# Point defects in crystals that contain aluminium compared by distance to the site's neighbours and density of states near the Fermi level

This table holds 10 point defects in crystals that contain aluminium. Each row gives the distance to the site's neighbours and density of states near the Fermi level, calculated with PBEsol in the unnamed code.

| crystal | crystal structure | defect | mean distance to neighbours (Å) | DOS within 0.4 eV of the Fermi level (states/eV per atom) |
|---|---|---|---|---|
| Ti4AlRu5 | P4/mmm | 5% Hf | 2.841 | 0.296 |
| Al3Ni2 | P-3m1 | Pb-doped, cell of 30 atoms | 2.781 | 0.277 |
| AlPt2 | Pnma | 6.25% Pd | 2.786 | 0.359 |
| Al5Mo | R-3c | Si-doped, cell of 48 atoms | 2.761 | 0.286 |
| Al2NiCu | P4/mmm | 25% Ag | 2.762 | 0.246 |
| Nb2AlMo2C3 | P6_3/mmc | 25% Cd | 3.056 | 0.433 |
| TiAl2W3C2 | P3m1 | Mo-doped, cell of 32 atoms | 2.123 | 0.445 |
| ZrAl3 | I4/mmm | Sn-doped, cell of 40 atoms | 2.937 | 0.277 |
| Al3Ir | P6_3/mmc | 25% Pt | 2.684 | 0.218 |
| Zr5Al2C3 | R-3m | 20% Ta | 2.267 | 0.350 |

The density of states near the Fermi level neither rises nor falls in any clear way with the distance to the site's neighbours here. The density of states near the Fermi level of Mo-doped TiAl2W3C2 is 0.445 states/eV per atom. This is the highest value here. The lowest value belongs to Al3Ir with 25% Pt, at 0.218 states/eV per atom. AlPt2 with 6.25% Pd and Al2NiCu with 25% Ag have nearly the same distance to the site's neighbours, 2.786 Å and 2.762 Å. Their density of states near the Fermi level differs clearly: 0.359 states/eV per atom against 0.246 states/eV per atom.